## Mean nearest-neighbour distance, longitudinal speed of sound and bulk modulus for a set of crystals that contain lithium

This table holds 9 crystals that contain lithium. Each row gives the mean nearest-neighbour distance, longitudinal speed of sound and bulk modulus, calculated with LDA in SIESTA.

```
crystal     structure  mean nearest-neighbour distance (Å)  longitudinal speed of sound (km/s)  bulk modulus (GPa)
Li2TaNbO6          R3                               1.9211                                 6.3              133.90
Li2TaNbO6         R-3                               1.9552                                 6.9              160.32
NaLiTaNbO6         R3                               1.9636                                 6.3              134.72
LiNbO3         P4/mbm                               2.0348                                 8.3              165.95
LiAl2AgSe4        I-4                               2.4294                                 4.2               52.80
Li2CuSn         F-43m                               2.6627                                 4.7               68.86
NaLi5Bi2         P3m1                               2.7819                                 3.4               25.97
Li2InPb       Heusler                               2.9304                                 3.1               42.20
NaLi2Pb       Heusler                               2.9582                                 3.2               28.27
```

The longitudinal speed of sound of LiNbO3 is 8.3 km/s. This is the highest value here. The lowest value belongs to Li2InPb, at 3.1 km/s. The table shows a trend. The bulk modulus is usually higher in crystals whose longitudinal speed of sound is higher.

An exception is NaLi5Bi2 against Li2InPb: NaLi5Bi2 has the higher longitudinal speed of sound of the two (3.4 km/s against 3.1 km/s), yet its bulk modulus of 25.97 GPa is lower than that of Li2InPb (42.20 GPa). The mean longitudinal speed of sound is 7.0 km/s for the 4 crystals that contain niobium and 3.7 km/s for all others.